Distance to the site's neighbours, change in volume per atom and substitution energy of arsenic-doped crystals

The table lists the distance to the site's neighbours, change in volume per atom and substitution energy of 12 arsenic-doped crystals, calculated with PET-OMAD-S in UPET.

| crystal | crystal structure | defect | mean distance to neighbours (Å) | change in volume (%) | substitution energy (eV) |
|---|---|---|---|---|---|
| Ba3Zn3P2TeO14 | P321 | As-doped, cell of 46 atoms | 1.7267 | 1.28 | 4.5 |
| SnPb3O6 | R-3 | As-doped, cell of 40 atoms | 1.9073 | −1.19 | 1.5 |
| ScAlCO | R-3m | As-doped, cell of 32 atoms | 2.2904 | 3.97 | 0.9 |
| Al2GaP3 | Imm2 | As-doped, cell of 30 atoms | 2.4348 | 0.75 | 0.3 |
| Si3Ge2 | Cm | As-doped, cell of 30 atoms | 2.4547 | 0.64 | 0.4 |
| Si3Ge | P-4m2 | As-doped, cell of 32 atoms | 2.4587 | 0.52 | 0.4 |
| Ni4Si3Ge | R3 | As-doped, cell of 32 atoms | 2.5045 | 0.78 | 0.7 |
| PdSe2 | Pa-3 | As-doped, cell of 24 atoms | 2.5060 | −0.42 | −0.2 |
| NbP | I4_1md | As-doped, −2% biaxial strain in the (001) plane, cell of 36 atoms | 2.5586 | 0.41 | 0.8 |
| PdBi | NiAs type | As-doped, cell of 32 atoms | 2.6170 | −1.36 | 0.3 |
| Ta6AlSiC4 | P-6m2 | As-doped, cell of 48 atoms | 2.6668 | 0.28 | 0.2 |
| Ge3Sn5 | P-43m | As-doped, cell of 32 atoms | 2.7165 | 0.44 | 0.0 |

Distance to the site's neighbours and substitution energy are negatively correlated in this set: crystals whose distance to the site's neighbours is larger mostly have a lower substitution energy. This does not apply to every pair. As-doped NbP has a larger distance to the site's neighbours than As-doped Al2GaP3 (2.5586 Å and 2.4348 Å) and nevertheless a higher substitution energy (0.8 eV and 0.3 eV).

The mean substitution energy is 2.3 eV for the 3 crystals that contain oxygen and 0.3 eV for all other crystals in the table. Among these crystals, As-doped Ba3Zn3P2TeO14 has the highest substitution energy (4.5 eV) and As-doped PdSe2 the lowest substitution energy (−0.2 eV).